The elastic constant C12, elastic constant C11 and longitudinal speed of sound shown here for 12 elemental crystals come from PET-OMAD-S calculations run in UPET 0.3.1.

| crystal | structure | C12 (GPa) | C11 (GPa) | longitudinal speed of sound (km/s) |
|---|---|---|---|---|
| Te | P3_221 | 10.51 | 49.8 | 3.2 |
| Sb | P6/mmm | 76.76 | 96.5 | 3.4 |
| Sn | diamond | 33.81 | 57.8 | 3.4 |
| Ag | fcc | 94.98 | 147.9 | 3.9 |
| Ca | fcc | 15.45 | 22.2 | 4.2 |
| Ge | I4/mmm | 43.96 | 87.2 | 4.4 |
| Cu | fcc | 135.49 | 185.3 | 4.9 |
| Sc | fcc | 37.69 | 72.3 | 5.1 |
| Mg | fcc | 33.99 | 54.3 | 5.9 |
| Si | R-3 | 56.09 | 157.2 | 7.2 |
| Si | diamond | 63.02 | 137.4 | 8.2 |
| C | diamond | 155.85 | 960.4 | 17.2 |

Among these, C has the highest elastic constant C12 (155.85 GPa) and Te has the lowest elastic constant C12 (10.51 GPa). Crystals with a higher elastic constant C11 tend to have a higher elastic constant C12 as well. Not every pair fits. The elastic constant C11 of Si (R-3) is higher than that of Sb (157.2 GPa against 96.5 GPa), and still the elastic constant C12 of Si (R-3) is lower (56.09 GPa against 76.76 GPa).